The table lists the band gaps of 10 crystals that contain sulfur, as calculated at the LDA level with the unnamed code. Unlike the other quantities, the mean atomic mass follows from the composition alone and was not obtained from the calculations.

| crystal | structure | band gap (eV) | mean atomic mass (u) |
|---|---|---|---|
| HfSeS | P3m1 | 0.30 | 96.5 |
| Bi2Te2S | R3m | 0.47 | 141.0 |
| Ag2S | Cmcm | 0.61 | 82.6 |
| BaZrS3 | Pnma | 0.85 | 64.9 |
| MoS2 | P-3m1 | 0.85 | 53.4 |
| GaS | P6_3/mmc | 1.34 | 50.9 |
| TlAsS2 | P2_1/c | 1.44 | 85.9 |
| SrCdSiS4 | Ama2 | 2.63 | 50.9 |
| SrSO4 | F-43m | 3.72 | 30.6 |
| BeSO4 | I-4 | 7.09 | 17.5 |

Crystals with a higher mean atomic mass tend to have a smaller band gap. A departure from this tendency is seen for TlAsS2 and MoS2. Although the mean atomic mass of TlAsS2 (85.9 u) is higher than that of MoS2 (53.4 u), its band gap is larger, at 1.44 eV against 0.85 eV. As a rule, smaller band gaps are calculated with LDA than are measured.